Crystals of space group P3m1 that contain selenium, calculated density, formation energy, maximum zone-centre phonon frequency without LO shift and mean nearest-neighbour distance

Listed below are 15 crystals of space group P3m1 that contain selenium with their density, formation energy, maximum zone-centre phonon frequency without LO shift and mean nearest-neighbour distance, as computed with PET-MAD-S 1.6 in UPET 0.3.1.

| crystal | density (g/cm³) | formation energy (eV/atom) | max. phonon at Γ, no LO shift (cm⁻¹) | mean nearest-neighbour distance (Å) |
|---|---|---|---|---|
| Zn2Be2SeS3 | 3.794 | -1.0128 | 623.6 | 2.205 |
| ZnSnTeSe | 4.898 | -0.3766 | 196.4 | 2.647 |
| Cu2SeS | 5.319 | -0.2408 | 317.4 | 2.270 |
| Cd2PbSeS2 | 5.386 | -0.6625 | 286.0 | 2.619 |
| Cd2TeSe | 5.589 | -0.6520 | 169.4 | 2.708 |
| GaAgTeSe | 5.639 | -0.3572 | 276.9 | 2.494 |
| Zn5PbTe5Se | 5.785 | -0.5460 | 206.4 | 2.642 |
| CdPbTeSe | 5.797 | -0.5080 | 159.8 | 2.789 |
| CdPbSe2 | 5.875 | -0.5840 | 172.5 | 2.729 |
| CdPb2Te2Se | 5.924 | -0.4410 | 146.2 | 2.908 |
| AlAuSe2 | 6.232 | -0.4066 | 378.5 | 2.438 |
| ZnHgSeS | 6.439 | -0.5521 | 306.3 | 2.460 |
| GaAuSe2 | 6.910 | -0.2553 | 240.4 | 2.465 |
| InAuSe2 | 6.944 | -0.3328 | 216.7 | 2.572 |
| Hg6Se5S | 7.730 | -0.2482 | 239.4 | 2.656 |

The largest and smallest values of the mean nearest-neighbour distance are those of CdPb2Te2Se (2.908 Å) and Zn2Be2SeS3 (2.205 Å). In general, the maximum zone-centre phonon frequency without LO shift is lower where the mean nearest-neighbour distance is larger. Contrary to this tendency, the maximum zone-centre phonon frequency without LO shift of Cd2PbSeS2 (286.0 cm⁻¹) is higher than that of GaAuSe2 (240.4 cm⁻¹), even though the mean nearest-neighbour distance of Cd2PbSeS2 (2.619 Å) is larger than that of GaAuSe2 (2.465 Å). For AlAuSe2 2.438 Å, GaAuSe2 2.465 Å, InAuSe2 2.572 Å, which differ only in one element taken from successive periods of the same group, the mean nearest-neighbour distance increases steadily.